# Poisson's ratio, shear modulus and longitudinal speed of sound of crystals of space group Pmn2_1

The table lists the Poisson's ratio, shear modulus and longitudinal speed of sound of 15 crystals of space group Pmn2_1, calculated with PBEsol in VASP.

| crystal | Poisson's ratio | shear modulus (GPa) | longitudinal speed of sound (km/s) |
|---|---|---|---|
| LiAgH2 | 0.30 | 23 | 4.091 |
| Cd2TeS | 0.36 | 16 | 3.583 |
| RuSbAs | 0.23 | 96 | 5.603 |
| RuAsP | 0.22 | 129 | 6.946 |
| NiRuGe2 | 0.29 | 88 | 5.735 |
| FeAsI | 0.22 | 68 | 4.974 |
| TiWO4 | 0.30 | 115 | 7.234 |
| In2PBr | 0.29 | 14 | 2.972 |
| AlCuS2 | 0.33 | 31 | 5.941 |
| Ga2AsBr | 0.35 | 9 | 3.031 |
| ZnNiAs2Te2 | 0.35 | 18 | 3.602 |
| FeNiSi2 | 0.25 | 122 | 7.731 |
| AlCuTe2 | 0.31 | 23 | 4.017 |
| LiBiTeSe | 0.29 | 15 | 2.751 |
| SiCN2 | 0.22 | 140 | 11.114 |

SiCN2 and LiBiTeSe mark the two ends of the longitudinal speed of sound range, at 11.114 km/s and 2.751 km/s respectively. Shear modulus and longitudinal speed of sound are positively correlated in this set: crystals whose shear modulus is higher mostly have a higher longitudinal speed of sound. The trend does not hold for RuSbAs and AlCuS2. Although the shear modulus of RuSbAs, 96 GPa, is higher than that of AlCuS2, 31 GPa, the longitudinal speed of sound of RuSbAs (5.603 km/s) is lower than that of AlCuS2 (5.941 km/s). Averaged over the 4 crystals that contain tellurium, the longitudinal speed of sound is 3.488 km/s. For the remaining crystals the mean is 5.943 km/s.